Listed here are defect formation energy, maximum shift of a host atom and outward shift of the neighbours for 13 point defects in crystals that contain indium. They were obtained from calculations with Quantum ESPRESSO at the PBEsol level.

```
crystal     crystal structure                                                     defect  defect formation energy (eV)  max. shift of a host atom (Å)  mean outward shift of neighbours (Å)
InBAs2                   P3m1                 As vacancy (3-fold site), cell of 35 atoms                          −0.7                           2.75                                 0.144
Nb3In                   Pm-3n                        In-on-Nb antisite, cell of 32 atoms                          −0.1                           0.16                                 0.051
CaIn2                P6_3/mmc                               Ca vacancy, cell of 35 atoms                           0.4                           0.13                                −0.065
TaInSe2                 P-6m2                               In vacancy, cell of 35 atoms                           0.7                           0.07                                −0.046
InN               zinc blende                                N vacancy, cell of 31 atoms                           1.4                           0.05                                −0.046
In2Ni            antifluorite                               In vacancy, cell of 23 atoms                           1.8                           0.12                                 0.071
Hf3InN4                 Pm-3m                               Hf vacancy, cell of 31 atoms                           2.2                           0.16                                 0.089
Al3InN4                    Cm                  N vacancy (site 1 of 4), cell of 31 atoms                           2.9                           0.26                                −0.057
Ga5InN6                  P3m1                  N vacancy (site 1 of 6), cell of 35 atoms                           3.1                           0.26                                −0.074
InGaZnO4                  R3m                 O vacancy (next to 3 Ga), cell of 27 atoms                           4.3                           0.11                                −0.098
AlGa2InO6                  Cm  O vacancy (next to 2 Al, 1 Ga and 1 In), cell of 29 atoms                           4.4                           0.32                                −0.020
YSc2InN4                I-4m2                                Y vacancy, cell of 31 atoms                           9.0                           0.12                                 0.073
Al3Ga2InN6                 Cm                 Al vacancy (site 2 of 3), cell of 35 atoms                           9.3                           0.31                                 0.228
```

The maximum shift of a host atom and the defect formation energy show no consistent trend with respect to each other here.